Calculated values of elastic constant C13, transverse speed of sound and lattice parameter a are reported here for 11 crystals of space group P-4m2. They were obtained with SIESTA at the vdW-DF-cx level.

```
crystal  C13 (GPa)  transverse speed of sound (km/s)   a (Å)
GeSnPb2       30.9                              1.45  4.6626
GaTlSb2       29.9                              1.65  4.5441
GaAgTe2       53.6                              1.71  4.3495
AlTlSb2       32.7                              1.83  4.5531
AgGaS2        60.6                              1.92  3.7490
In2SbP        39.5                              2.11  4.4210
HfSiC2       131.8                              2.37  3.3045
HfSnC2       107.5                              2.39  3.5945
Al2SbAs       44.0                              2.88  4.2148
Si3Sn         48.0                              3.54  4.0629
Si3Ge         54.0                              4.31  3.9212
```

- On the whole, the transverse speed of sound tends to be lower where the lattice parameter a is larger.
- Al2SbAs and AgGaS2 provide a counterexample. The lattice parameter a of Al2SbAs is larger (4.2148 Å against 3.7490 Å), but the transverse speed of sound of Al2SbAs is higher (2.88 km/s against 1.92 km/s).
- Across the table, the transverse speed of sound is highest for Si3Ge (4.31 km/s) and lowest for GeSnPb2 (1.45 km/s).